# Density, shear modulus and lattice parameter a of crystals of the Cu3Au type that contain nickel

Listed here are 10 crystals of the Cu3Au type that contain nickel together with their density, shear modulus and lattice parameter a, each value having been calculated at the PBEsol level in VASP 6.6.1.

```json
[
  {"crystal": "Be3Ni", "density (g/cm³)": 4.3, "shear modulus (GPa)": 75, "a (Å)": 3.218},
  {"crystal": "Co3Ni", "density (g/cm³)": 9.4, "shear modulus (GPa)": 120, "a (Å)": 3.462},
  {"crystal": "Ni3Cu", "density (g/cm³)": 9.4, "shear modulus (GPa)": 91, "a (Å)": 3.486},
  {"crystal": "ZnNi3", "density (g/cm³)": 9.2, "shear modulus (GPa)": 74, "a (Å)": 3.523},
  {"crystal": "TiNi3", "density (g/cm³)": 8.3, "shear modulus (GPa)": 107, "a (Å)": 3.558},
  {"crystal": "Ni3Ag", "density (g/cm³)": 9.9, "shear modulus (GPa)": 79, "a (Å)": 3.626},
  {"crystal": "Ni3Au", "density (g/cm³)": 12.9, "shear modulus (GPa)": 80, "a (Å)": 3.639},
  {"crystal": "Ni3Sn", "density (g/cm³)": 9.8, "shear modulus (GPa)": 89, "a (Å)": 3.678},
  {"crystal": "NiRu3", "density (g/cm³)": 11.8, "shear modulus (GPa)": 166, "a (Å)": 3.702},
  {"crystal": "NiAg3", "density (g/cm³)": 10.6, "shear modulus (GPa)": 37, "a (Å)": 3.918}
]
```

A higher density is usually accompanied by a larger lattice parameter a in this table. Not every pair follows the trend. Co3Ni, whose density is higher than that of TiNi3 (9.4 g/cm³ versus 8.3 g/cm³), has a lattice parameter a of 3.462 Å, which is smaller than the 3.558 Å found for TiNi3. The density ranges from 4.3 g/cm³ for Be3Ni to 12.9 g/cm³ for Ni3Au.